### Results for crystals of four elements: mean nearest-neighbour distance, minimum direct gap and density

VASP 6.6.1 was used to calculate mean nearest-neighbour distance, minimum direct gap and density at the PBEsol level for 8 crystals of four elements, and the table reports the values obtained.

| crystal | mean nearest-neighbour distance (Å) | minimum direct gap (eV) | density (g/cm³) |
|---|---|---|---|
| NaLi3H8N4 (C2) | 1.31 | 2.8 | 1.281 |
| Al4GaInP6 (C222) | 2.38 | 1.5 | 3.132 |
| Y2AsPS8 (I-4m2) | 2.23 | 0.4 | 3.179 |
| Rb6CuAuO2 (P-6m2) | 2.87 | 1.1 | 4.010 |
| AlGa2InAs4 (P-42m) | 2.49 | 0.4 | 5.012 |
| MgZnHg2S4 (P3m1) | 2.43 | 0.2 | 5.560 |
| YTi2AgO6 (Pmn2_1) | 1.98 | 1.5 | 5.829 |
| Hf2NbAlO8 (Cmm2) | 1.97 | 2.5 | 7.391 |

The largest value of minimum direct gap is found for NaLi3H8N4, the smallest for MgZnHg2S4. The two values are 2.8 eV and 0.2 eV. Crystals with a larger minimum direct gap mostly have a smaller mean nearest-neighbour distance. Compare Rb6CuAuO2 (minimum direct gap 1.1 eV, mean nearest-neighbour distance 2.87 Å) with MgZnHg2S4 (minimum direct gap 0.2 eV, mean nearest-neighbour distance 2.43 Å). Here the crystal with the larger minimum direct gap has the larger mean nearest-neighbour distance.